We calculated maximum atomic spin moments for 7 crystals of space group F-43m with PW91, running FLEUR. The values follow. The structures used here had been relaxed with PBEsol. Unlike the other columns, mean atomic mass is taken from the formula, not calculated.

```
crystal	mean atomic mass (u)	max. spin moment of an atom (μB)
MnGaAgPt	106.90	3.744
MnAgPtGe	107.63	3.810
LaTbCo4	88.93	0.641
Co2NiSn	73.82	1.455
MnAgPtSn	119.15	3.821
MnAgPtPb	141.27	3.983
MnAlAgPt	96.22	3.706
```

At the ends of the maximum atomic spin moment range stand LaTbCo4, with 0.641 μB, and MnAgPtPb, with 3.983 μB. Crystals with a larger maximum atomic spin moment mostly have a higher mean atomic mass as well. An exception is Co2NiSn. Its maximum atomic spin moment, 1.455 μB, is larger than that of LaTbCo4, 0.641 μB, but its mean atomic mass, 73.82 u, is lower than the 88.93 u of LaTbCo4.